# Crystals of space group R32: mean nearest-neighbour distance and density

The rows hold 10 crystals of space group R32. Their mean nearest-neighbour distance and density are calculated values, obtained with AM05 in VASP 6.6.1. Mean atomic mass comes from the formula alone, not from the calculations.

| crystal | mean atomic mass (u) | mean nearest-neighbour distance (Å) | density (g/cm³) |
|---|---|---|---|
| SrSc2TiO6 | 32.14 | 1.960 | 4.2 |
| SrLa2TiO6 | 50.93 | 2.086 | 4.9 |
| SrTiIn2O6 | 46.11 | 2.002 | 5.7 |
| SrTiBi2O6 | 64.94 | 2.059 | 6.6 |
| TaNb2C3 | 67.13 | 2.254 | 9.8 |
| TaNb2N3 | 68.13 | 2.215 | 10.5 |
| Ta2NbN3 | 82.80 | 2.209 | 12.9 |
| Ti3W5 | 132.85 | 2.576 | 14.0 |
| Nb3W5 | 149.74 | 2.617 | 15.0 |
| W5Mo3 | 150.88 | 2.581 | 15.9 |

The mean nearest-neighbour distance ranges from 1.960 Å for SrSc2TiO6 to 2.617 Å for Nb3W5. Where the mean nearest-neighbour distance is larger, the mean atomic mass is mostly higher too. Exceptions exist. Take TaNb2C3: its mean nearest-neighbour distance, 2.254 Å, is larger than that of Ta2NbN3, 2.209 Å. Yet its mean atomic mass, 67.13 u, is lower than that of Ta2NbN3, 82.80 u.